**Calculated minimum direct gap and maximum zone-centre phonon frequency without LO shift of crystals of two elements**

For 10 crystals of two elements, the minimum direct gap and maximum zone-centre phonon frequency without LO shift were calculated with optB88-vdW, using VASP 6.6.1. The results are collected in the following table.

| crystal | structure | minimum direct gap (eV) | max. phonon at Γ, no LO shift (cm⁻¹) |
|---|---|---|---|
| Mg2Si | antifluorite | 1.95 | 274 |
| Cu2Se | Pn-3m | 1.55 | 322 |
| Bi2Se3 | R-3m | 0.23 | 175 |
| HfSe2 | CdI2 type | 1.42 | 212 |
| K3Bi | Fm-3m | 0.34 | 114 |
| RuSe2 | Pa-3 | 0.58 | 266 |
| Se2C | rutile | 2.06 | 1240 |
| Cu2O | Pn-3m | 0.58 | 626 |
| AgI | P4/nmm | 1.22 | 117 |
| WO2 | R3m | 1.45 | 710 |

As a tendency, the maximum zone-centre phonon frequency without LO shift increased along with the minimum direct gap across the table. One exception was HfSe2: its minimum direct gap was larger than that of Cu2O (1.42 eV against 0.58 eV), yet its maximum zone-centre phonon frequency without LO shift, 212 cm⁻¹, was lower than the 626 cm⁻¹ of Cu2O. The values of the maximum zone-centre phonon frequency without LO shift spanned the range between K3Bi, with 114 cm⁻¹, and Se2C, with 1240 cm⁻¹.